Here we collect calculated elastic constant C11 and lattice parameter a for 6 crystals of space group R32. The calculations used LDA and were run in VASP.

```
crystal	C11 (GPa)	a (Å)
Ta2VN3	664.4	4.9467
Ta2WN3	690.3	5.0086
ScAlO3	399.4	5.0283
Ta2NbN3	670.4	5.0501
AlInO3	379.4	5.1522
Ag3AuS2	100.7	7.4189
```

Ta2WN3 has the highest elastic constant C11 in the table (690.3 GPa), and Ag3AuS2 the lowest (100.7 GPa). The elastic constant C11 and the lattice parameter a tend to move in opposite directions here: a higher elastic constant C11 usually comes with a smaller lattice parameter a.

Ta2WN3 and Ta2VN3 go against this trend. Ta2WN3 has the higher elastic constant C11 of the two (690.3 GPa against 664.4 GPa), yet its lattice parameter a (5.0086 Å) is larger than that of Ta2VN3 (4.9467 Å). If we separate out the 3 crystals that contain tantalum, their mean elastic constant C11 comes to 675.0 GPa, against 293.2 GPa for the rest.